## Table of crystals that contain oxygen with their volume per atom and density

The table lists the volume per atom and density of 12 crystals that contain oxygen, calculated with PET-OMAD-S+D3(BJ) in UPET. The formula alone fixes the mean atomic mass, so this column does not depend on the calculations.

| crystal | structure | volume per atom (Å³) | density (g/cm³) | mean atomic mass (u) |
|---|---|---|---|---|
| HfO2 | Pbca | 12.688 | 9.18 | 70.16 |
| BaSn2PbO6 | Amm2 | 13.623 | 8.26 | 67.79 |
| AgO | I4_1/a | 12.655 | 8.13 | 61.93 |
| ZrHfO4 | Pmmn | 10.762 | 8.58 | 55.62 |
| In2O3 | R-3c | 12.572 | 7.33 | 55.53 |
| NaTaO3 | Pnma | 11.508 | 7.27 | 50.39 |
| SnO2 | P6_222 | 22.136 | 3.77 | 50.24 |
| BaSrTi2O6 | Pmm2 | 11.931 | 5.80 | 41.67 |
| LuScV2O8 | I-4m2 | 11.986 | 5.19 | 37.48 |
| MgZnO2 | P4/mmm | 9.341 | 5.41 | 30.42 |
| Al3GaO6 | Cm | 9.511 | 4.31 | 24.67 |
| ScAlO3 | R32 | 9.874 | 4.03 | 23.99 |

The volume per atom ranges from 9.341 Å³ for MgZnO2 to 22.136 Å³ for SnO2. In most cases, a crystal with a higher mean atomic mass also shows a larger volume per atom. Compare AgO with SnO2: the mean atomic mass is 61.93 u for AgO and 50.24 u for SnO2, while the volume per atom is 12.655 Å³ and 22.136 Å³. So the crystal with the higher mean atomic mass here has the smaller volume per atom. A similar mean atomic mass, 50.39 u for NaTaO3 and 50.24 u for SnO2, does not bring a similar volume per atom. The values are 11.508 Å³ and 22.136 Å³.